The table lists lattice parameter c, elastic constant C12 and volume per atom for 6 crystals of space group R3c that contain oxygen. All values were calculated with r2SCAN in VASP 6.6.1.

```json
[
  {"crystal": "AlGaO3", "c (Å)": 13.194, "C12 (GPa)": 176.5, "volume per atom (Å³)": 9.1},
  {"crystal": "ScAlO3", "c (Å)": 13.141, "C12 (GPa)": 181.9, "volume per atom (Å³)": 9.8},
  {"crystal": "AlInO3", "c (Å)": 13.312, "C12 (GPa)": 163.7, "volume per atom (Å³)": 10.2},
  {"crystal": "ScGaO3", "c (Å)": 13.783, "C12 (GPa)": 173.6, "volume per atom (Å³)": 10.7},
  {"crystal": "AlBiO3", "c (Å)": 13.294, "C12 (GPa)": 115.8, "volume per atom (Å³)": 11.0},
  {"crystal": "RuSbO3", "c (Å)": 12.915, "C12 (GPa)": 171.4, "volume per atom (Å³)": 12.0}
]
```

At 181.9 GPa, ScAlO3 has the highest elastic constant C12 in the table. At the other end stands AlBiO3, with 115.8 GPa. Where the volume per atom is larger, the elastic constant C12 is usually lower. Compare ScAlO3 with AlGaO3. The volume per atom of ScAlO3 is larger: 9.8 Å³ against 9.1 Å³. The elastic constant C12 of ScAlO3 is higher: 181.9 GPa against 176.5 GPa.